# Band gaps of crystals of space group R-3m that contain chlorine

For 7 crystals of space group R-3m that contain chlorine, the table reports band gaps as obtained from calculations with HSE06@PBE. These calculations were carried out in GPAW 26.7.0. The geometries used here come from an earlier relaxation with PBE+D3(BJ). Unlike the other columns, the mean atomic mass comes from the formula alone.

\begin{tabular}{lrr}
\hline
crystal & mean atomic mass (u) & band gap (eV) \\
\hline
Cd2I3Cl & 107 & 2.7 \\
CdPtCl6 & 65 & 3.1 \\
CdCl2 & 61 & 4.8 \\
LiICl2 & 51 & 2.6 \\
ZnCl2 & 45 & 5.7 \\
CaCl2 & 37 & 6.9 \\
MgCl2 & 32 & 6.9 \\
\hline
\end{tabular}

The mean band gap is 3.5 eV over the 3 crystals that contain cadmium. Over all other crystals it is 5.5 eV. Crystals with a larger band gap tend to have a lower mean atomic mass. One exception concerns CdPtCl6 and LiICl2. Of the two, CdPtCl6 has the larger band gap, at 3.1 eV compared with 2.6 eV. Its mean atomic mass of 65 u is nevertheless higher than the 51 u found for LiICl2.